## The density and formation energy of crystals of space group C2/m

For 9 crystals of space group C2/m, the density and formation energy were calculated with r2SCAN, using GPAW. The results are collected in the table that follows. No calculation was needed for the mean atomic mass, which is fixed by the composition of each crystal.

```
crystal	density (g/cm³)	mean atomic mass (u)	formation energy (eV/atom)
In3Cu2	8.10	94	0.111
Cr6C5	6.10	34	0.088
TiMo	7.37	72	0.086
Ge7TeSe6	5.80	79	-0.118
Ta2NbW2C5	13.51	88	-0.356
ZrTi2MoGe4	6.70	72	-0.376
TiNbAl6	4.00	38	-0.461
TaAsP	9.28	96	-0.636
ZrTi6N7	5.70	34	-1.902
```

A higher mean atomic mass usually goes along with a higher density, although the pattern is not strict. The trend fails for Ge7TeSe6 against TiMo: Ge7TeSe6 leads in mean atomic mass (79 u against 72 u), but its density is lower (5.80 g/cm³ against 7.37 g/cm³). The lower density of Ge7TeSe6 compared with TiMo follows entirely from the space its atoms occupy: 22.69 Å³ per atom, against 16.19 Å³. This outweighs their greater mass. Those 4 crystals that contain titanium average 5.94 g/cm³ in density, while the remaining ones average 8.56 g/cm³. The density ranges from 4.00 g/cm³ for TiNbAl6 to 13.51 g/cm³ for Ta2NbW2C5.